Calculated maximum shift of a host atom and outward shift of the neighbours of tantalum vacancies

For 14 tantalum vacancies, the table reports maximum shift of a host atom and outward shift of the neighbours as obtained from calculations with SevenNet-0. These calculations were carried out in SevenNet 0.13.0.

```
crystal,crystal structure,defect,max. shift of a host atom (Å),mean outward shift of neighbours (Å)
ZrTaC2,R-3m,"Ta vacancy, cell of 27 atoms",0.12,0.113
TaB,rock salt,"Ta vacancy, cell of 31 atoms",0.12,-0.115
TiTaAl2,Amm2,"Ta vacancy (site 3 of 3), cell of 23 atoms",0.10,-0.038
TaV4Mo,F-43m,"Ta vacancy, cell of 23 atoms",0.08,-0.054
YTaO4,P2/c,"Ta vacancy, cell of 23 atoms",0.58,0.247
Ta2O5,Cmmm,"Ta vacancy, cell of 27 atoms",1.20,-0.123
TaN,NiAs type,"Ta vacancy, cell of 35 atoms",0.13,0.028
TaNb3C4,Pm-3m,"Ta vacancy, cell of 31 atoms",0.05,0.046
TaNbC,P2/m,"Ta vacancy, cell of 23 atoms",0.08,0.066
K2TaNbO6,Fm-3m,"Ta vacancy, cell of 39 atoms",0.14,0.106
Ta,bcc,"Ta vacancy, cell of 31 atoms",0.09,-0.072
TaTeS,F-43m,"Ta vacancy, cell of 23 atoms",0.55,0.003
Ta2Si,I4/mcm,"Ta vacancy, cell of 23 atoms",0.08,0.010
Ta3V,P2/m,"Ta vacancy (14-fold site), −0.8% biaxial strain in the (001) plane, cell of 31 atoms",0.27,-0.053
```

The maximum shift of a host atom ranges from 0.05 Å for the Ta vacancy in TaNb3C4 to 1.20 Å for the Ta vacancy in Ta2O5. The outward shift of the neighbours varies without a clear dependence on the maximum shift of a host atom. The 3 crystals that contain oxygen have a mean maximum shift of a host atom of 0.64 Å. The remaining crystals average 0.15 Å.